**Net spin moment per atom and band gap in a set of crystals that contain nickel**

In the following table I have gathered the net spin moment per atom and band gap of 9 crystals that contain nickel, which were obtained from mBJ calculations carried out in VASP 6.6.1. For the structures, I used geometries that had been relaxed earlier with PBE. The mean atomic mass in the table is not a result of the calculations, since it follows directly from the chemical formula.

| crystal | structure | mean atomic mass (u) | net moment per atom (μB) | band gap (eV) |
|---|---|---|---|---|
| Na2NiH4Se2O10 | P-1 | 22.5 | 0.105 | 5.08 |
| MgNiO2 | P3m1 | 28.7 | 0.500 | 4.05 |
| Ti2MnNiO6 | R3 | 30.5 | 0.300 | 1.75 |
| KNiF3 | cubic perovskite | 31.0 | 0.000 | 6.39 |
| NiF2 | rutile | 32.2 | 0.000 | 6.35 |
| CoNiF4 | Cmmm | 32.3 | 0.167 | 5.65 |
| Ni4SiGeO8 | F-43m | 33.1 | 0.571 | 3.80 |
| NiO | R-3m | 37.3 | 0.000 | 4.35 |
| Rb3KNi2O4 | Amm2 | 47.7 | 0.400 | 3.08 |

A mean net spin moment per atom of 0.313 μB is found for the 6 crystals that contain oxygen, against 0.056 μB for all the others. There is a tendency in the table for a larger net spin moment per atom to go together with a smaller band gap, even if not every crystal fits it. An example that breaks the trend is MgNiO2, whose net spin moment per atom of 0.500 μB is larger than the 0.300 μB of Ti2MnNiO6, but whose band gap of 4.05 eV is larger than the 1.75 eV of Ti2MnNiO6.